Mean nearest-neighbour distance and maximum zone-centre phonon frequency without LO shift for crystals of four elements

This table holds mean nearest-neighbour distance and maximum zone-centre phonon frequency without LO shift of 8 crystals of four elements. None of it is measured. I calculated everything with PBEsol in GPAW.

| crystal | mean nearest-neighbour distance (Å) | max. phonon at Γ, no LO shift (cm⁻¹) |
|---|---|---|
| LaAlAsP (P3m1) | 2.55 | 331 |
| Al2In2Bi3P (Pmm2) | 2.62 | 377 |
| KLiMgTe2 (I-4m2) | 2.99 | 326 |
| LiInCo4Se8 (F-43m) | 2.39 | 341 |
| LaZnAgAs2 (P3m1) | 2.67 | 194 |
| ZrPbSeO2 (P4/mmm) | 2.37 | 395 |
| MgZnHF3 (Cmcm) | 1.86 | 1676 |
| Ba2SrSO6 (Fm-3m) | 2.01 | 740 |

Crystals with a higher maximum zone-centre phonon frequency without LO shift mostly have a smaller mean nearest-neighbour distance. One exception: Al2In2Bi3P has a higher maximum zone-centre phonon frequency without LO shift than LaAlAsP, 377 cm⁻¹ against 331 cm⁻¹, but its mean nearest-neighbour distance is larger, 2.62 Å against 2.55 Å. The mean nearest-neighbour distance is largest for KLiMgTe2, with 2.99 Å, and smallest for MgZnHF3, with 1.86 Å.

Not all of these crystals are known to be makeable. Some are only hypothetical, and calculations like these do not settle the question.